## Band gap and lattice parameter a computed for crystals of space group I4_1/a

The band gap and lattice parameter a given below for 11 crystals of space group I4_1/a come from calculations with r2SCAN in GPAW 26.7.0. The mean atomic mass is not a result of the calculations but follows directly from the formula.

```json
[
  {"crystal": "AuSb4", "band gap (eV)": 0.0, "mean atomic mass (u)": 137, "a (Å)": 6.157},
  {"crystal": "BaMoS4", "band gap (eV)": 1.3, "mean atomic mass (u)": 60, "a (Å)": 6.491},
  {"crystal": "BaMoSe4", "band gap (eV)": 0.8, "mean atomic mass (u)": 92, "a (Å)": 6.744},
  {"crystal": "HfGeO4", "band gap (eV)": 4.9, "mean atomic mass (u)": 53, "a (Å)": 4.861},
  {"crystal": "LiAlH4", "band gap (eV)": 4.6, "mean atomic mass (u)": 6, "a (Å)": 4.558},
  {"crystal": "NaAlH4", "band gap (eV)": 5.2, "mean atomic mass (u)": 9, "a (Å)": 4.931},
  {"crystal": "Li4PH", "band gap (eV)": 1.6, "mean atomic mass (u)": 10, "a (Å)": 5.344},
  {"crystal": "AgReO4", "band gap (eV)": 2.2, "mean atomic mass (u)": 60, "a (Å)": 5.363},
  {"crystal": "BiVO4", "band gap (eV)": 2.4, "mean atomic mass (u)": 54, "a (Å)": 5.124},
  {"crystal": "BaMoO4", "band gap (eV)": 4.5, "mean atomic mass (u)": 50, "a (Å)": 5.615},
  {"crystal": "HfV2H4", "band gap (eV)": 0.0, "mean atomic mass (u)": 41, "a (Å)": 5.405}
]
```

- Across the table, the lattice parameter a ranges from 4.558 Å for LiAlH4 to 6.744 Å for BaMoSe4.
- As a rule, though not in every case, the crystals with a larger band gap are those with a smaller lattice parameter a.
- A counterexample is BaMoO4, whose band gap (4.5 eV) is larger than that of Li4PH (1.6 eV) but whose lattice parameter a (5.615 Å) is larger than the value for Li4PH (5.344 Å).
- The same holds for BaMoS4 relative to HfV2H4, where the band gap is larger for BaMoS4 (1.3 eV versus 0.0 eV) while the lattice parameter a is larger for BaMoS4, at 6.491 Å against 5.405 Å.
- For the 3 crystals that contain molybdenum, the mean lattice parameter a comes to 6.283 Å, and for the rest it comes to 5.218 Å.
- The lattice parameter a grows steadily along BaMoO4 5.615 Å, BaMoS4 6.491 Å, BaMoSe4 6.744 Å, as one element is replaced by the next heavier member of its group.